Table of substitution energy and change in volume per atom for point defects in crystals that contain platinum

The table lists the substitution energy and change in volume per atom of 13 point defects in crystals that contain platinum, calculated with PET-OMat-S in UPET 0.3.1.

```
crystal,crystal structure,defect,substitution energy (eV),change in volume (%)
Pd2Pt,P-3m1,"Ni-doped, cell of 24 atoms",0.129,-0.996
Ga2Pt,antifluorite,"Si-doped, cell of 24 atoms",0.107,-0.712
GdPtBi,half-Heusler,"Sn-doped, cell of 24 atoms",-0.189,-0.538
In2Pt,antifluorite,"Mn-doped, cell of 24 atoms",2.234,-0.226
TiPt3,Cu3Au type,"Al-doped, cell of 32 atoms",-0.075,-0.008
AlPt3,I4/mcm,"Ga-doped, cell of 32 atoms",1.008,0.190
AuPt,WC type,"Hg-doped, cell of 36 atoms",0.012,0.409
Ti2VPt,Heusler,"Ag-doped, cell of 32 atoms",2.773,0.657
SrPt2,cubic Laves,"Au-doped, cell of 24 atoms",0.460,0.826
MgPd2Pt5,I4/mmm,"In-doped, cell of 32 atoms",-1.136,0.989
Pt3SiGe,Cmcm,"Sb-doped, cell of 30 atoms",0.593,1.584
Y2NiPtBi2,R3m,"Au-doped, cell of 24 atoms",-0.121,2.392
PtSi,Pnma,"Sn-doped, cell of 32 atoms",3.477,3.091
```

The change in volume per atom was largest for Sn-doped PtSi (3.091 %) and smallest for Ni-doped Pd2Pt (−0.996 %). A comparison of the change in volume per atom with the substitution energy revealed no systematic connection for these crystals. Each defect was neutral, and its energy was computed for atoms exchanged with the pure elements.